### Table of mean nearest-neighbour distance and lattice parameter c: crystals of space group Pmn2_1

This memo covers 11 crystals of space group Pmn2_1. Their mean nearest-neighbour distance and lattice parameter c were calculated with SIESTA using revPBE, and the results are tabulated below. The mean atomic mass is derived from the formula, not from the calculations.

```
crystal    mean atomic mass (u)  mean nearest-neighbour distance (Å)  c (Å)
PdPtSi2                    89.4                               2.4645  6.138
NiPtSiGe                   88.6                               2.4095  5.986
Cd2SeS                     84.0                               2.6314  6.142
NiPdSiGe                   66.5                               2.4127  6.084
Zn2SeS                     60.4                               2.4306  5.681
CoNiSiGe                   54.6                               2.3305  5.909
TiNiSiGe                   51.8                               2.4483  5.130
Li2AlAuN2                  44.3                               2.0591  5.158
Mg2SeS                     39.9                               2.5381  5.926
Li2AlAgN2                  29.5                               2.0253  4.940
Li2AlCuN2                  22.1                               1.9786  4.839
```

For mean nearest-neighbour distance, the extremes are Cd2SeS at 2.6314 Å and Li2AlCuN2 at 1.9786 Å, the former being the largest and the latter the smallest in the table. A larger mean nearest-neighbour distance tends to go with a larger lattice parameter c, although not in every case.

Compare TiNiSiGe with NiPtSiGe: mean nearest-neighbour distance 2.4483 Å against 2.4095 Å, lattice parameter c 5.130 Å against 5.986 Å. Here the larger mean nearest-neighbour distance comes with a smaller lattice parameter c, contrary to the tendency. The series Li2AlCuN2 1.9786 Å, Li2AlAgN2 2.0253 Å, Li2AlAuN2 2.0591 Å moves one element down its group, and the mean nearest-neighbour distance rises throughout.